### Crystals of four elements: minimum direct gap and effective hole mass

This file holds minimum direct gap and effective hole mass for 9 crystals of four elements. The values come from LDA calculations run in SIESTA. The structures used here come from an earlier relaxation with PBEsol. Unlike the other values, the mean atomic mass does not come from the calculations. It is fixed by the formula.

```
crystal      structure  mean atomic mass (u)  minimum direct gap (eV)  hole mass (mₑ)
AlGaInAs3         Imm2                  72.7                      0.4            0.08
Cs2Ge2BrCl5       Cmmm                  66.8                      0.5            0.06
Zr2HfSnSe8         I-4                  92.6                      0.6            0.35
Al2InSbAs2       I-4m2                  73.4                      0.6            0.13
Mn2CuBiSe4          Cm                  87.3                      0.7            1.33
Zn3Pb3SeS5        P3m1                  88.1                      1.2            0.57
ZrGePb2O6         Amm2                  67.4                      2.3            0.53
Sr2HfTiO6         Amm2                  49.8                      2.9            1.34
SiGeSn2O6           R3                  43.4                      3.0            0.50
```

Sorting by effective hole mass roughly sorts by minimum direct gap too. Crystals with a larger effective hole mass mostly have a larger minimum direct gap. Mn2CuBiSe4 is an exception. Its effective hole mass is larger than that of SiGeSn2O6 (1.33 mₑ against 0.50 mₑ). Yet its minimum direct gap is smaller: 0.7 eV against 3.0 eV. Compare Mn2CuBiSe4 (effective hole mass 1.33 mₑ, minimum direct gap 0.7 eV) with Sr2HfTiO6 (effective hole mass 1.34 mₑ, minimum direct gap 2.9 eV). The effective hole mass is close, the minimum direct gap is clearly different.